## Computed volume per atom and density of crystals with the cubic Laves structure that contain niobium

The table lists the volume per atom and density of 6 crystals with the cubic Laves structure that contain niobium, calculated with PBE in the unnamed code. Mean atomic masses are obtained from the formula and are not results of the calculations.

| crystal | mean atomic mass (u) | volume per atom (Å³) | density (g/cm³) |
|---|---|---|---|
| Hf2Nb | 150 | 21.4 | 11.7 |
| NbCu2 | 73 | 13.9 | 8.8 |
| Nb2Ag | 98 | 18.7 | 8.7 |
| Zr2Nb | 92 | 21.5 | 7.1 |
| Nb2Si | 71 | 18.1 | 6.5 |
| Na2Nb | 46 | 21.8 | 3.5 |

Crystals with a higher density tend to have a higher mean atomic mass as well. NbCu2 departs from this trend. Its density is higher than that of Nb2Ag (8.8 g/cm³ against 8.7 g/cm³), yet its mean atomic mass is lower (73 u against 98 u). The highest density in the set belongs to Hf2Nb, at 11.7 g/cm³, while Na2Nb has the lowest density, at 3.5 g/cm³.